Work function, surface energy and density of states near the Fermi level in films with (001) faces that contain platinum

The table lists the work function, surface energy and density of states near the Fermi level of 11 films with (001) faces that contain platinum, calculated with PBEsol in GPAW.

| crystal | crystal structure | film | work function (eV) | surface energy (J/m²) | DOS within 0.2 eV of the Fermi level (states/eV per atom) |
|---|---|---|---|---|---|
| Co5Pt(001) | P2/m | 6.1 Å | 5.234 | 2.8 | 1.4 |
| Pt2Mo(001) | Immm | 12.4 Å | 5.535 | 2.7 | 0.8 |
| NbPt2(001) | Immm | 4.2 Å | 5.471 | 2.6 | 1.0 |
| Al2CoPt(001) | P2_1 | 14.2 Å | 4.661 | 2.4 | 0.6 |
| Pt(001) | fcc | 7.8 Å | 5.753 | 2.2 | 1.7 |
| TiPt(001) | Pmma | 9.6 Å | 3.938 | 2.0 | 1.1 |
| Li2Pt3B(001) | P4_332 | 5.1 Å | 4.414 | 1.7 | 0.3 |
| Al9Pt2(001) | P2_1/c | 4.4 Å | 4.383 | 1.5 | 0.5 |
| SrPtSi(001) | P2_13 | 12.9 Å | 3.421 | 1.3 | 0.5 |
| CoPtSiGe(001) | P2_1 | 11.0 Å | 5.176 | 1.1 | 0.4 |
| PtS2(001) | Pnnm | 9.2 Å | 5.031 | 0.6 | 0.5 |

The highest surface energy belongs to Co5Pt(001) with 2.8 J/m², the lowest surface energy to PtS2(001) with 0.6 J/m². In general, the surface energy increases with the density of states near the Fermi level, though not in every case. The trend does not always hold. Pt(001) has a higher density of states near the Fermi level than Pt2Mo(001) (1.7 states/eV per atom against 0.8 states/eV per atom), yet its surface energy is lower: 2.2 J/m² compared with 2.7 J/m².